### Table of band gap and volume per atom for crystals of space group R3m that contain oxygen

Listed are 9 crystals of space group R3m that contain oxygen. For each, band gap and volume per atom were calculated with PBE, using the unnamed plane-wave code.

| crystal | band gap (eV) | volume per atom (Å³) |
|---|---|---|
| Hf4O7 | 0.9 | 12.1 |
| Ta2SiO3 | 0.0 | 13.5 |
| CeO2 | 1.9 | 13.6 |
| CaO | 3.7 | 14.2 |
| SrO | 3.3 | 17.5 |
| In3BiO3 | 0.4 | 20.7 |
| HfSiO4 | 3.4 | 20.8 |
| Zn3In4O | 0.0 | 21.2 |
| CsZnSbO3 | 1.9 | 22.9 |

Volume per atom: maximum 22.9 Å³ for CsZnSbO3, minimum 12.1 Å³ for Hf4O7. Band gap and volume per atom show no clear relation in this table. With PBE, calculated band gaps tend to be smaller than those measured.